**Maximum atomic spin moment and band gap across a set of crystals that contain manganese**

In VASP 6.6.1, with r2SCANh, the maximum atomic spin moment and band gap were calculated for 7 crystals that contain manganese, and the table reports the results. Structures used here come from an earlier relaxation with PBE. Unlike the other columns, the mean atomic mass comes from the formula rather than from the calculations.

| crystal | max. spin moment of an atom (μB) | mean atomic mass (u) | band gap (eV) |
|---|---|---|---|
| MgMnSe2 (P-4m2) | 4.422 | 59 | 3.542 |
| SrMnO3 (P6_3/mmc) | 2.890 | 38 | 2.094 |
| BaSrMn2O6 (P6_3/mmc) | 2.924 | 43 | 2.003 |
| BaMnO3 (P6_3/mmc) | 2.951 | 48 | 1.929 |
| Mn4TeSe3 (Pmm2) | 4.385 | 73 | 1.679 |
| NaMnAs (P4/nmm) | 4.120 | 51 | 1.608 |
| Mn2BiCl (P-6m2) | 4.360 | 89 | 0.477 |

In general, a larger maximum atomic spin moment goes with a higher mean atomic mass in this table. The tendency does not hold for MgMnSe2 and Mn2BiCl. Of the two, MgMnSe2 has the larger maximum atomic spin moment (4.422 μB against 4.360 μB), while its mean atomic mass is lower: 59 u against 89 u.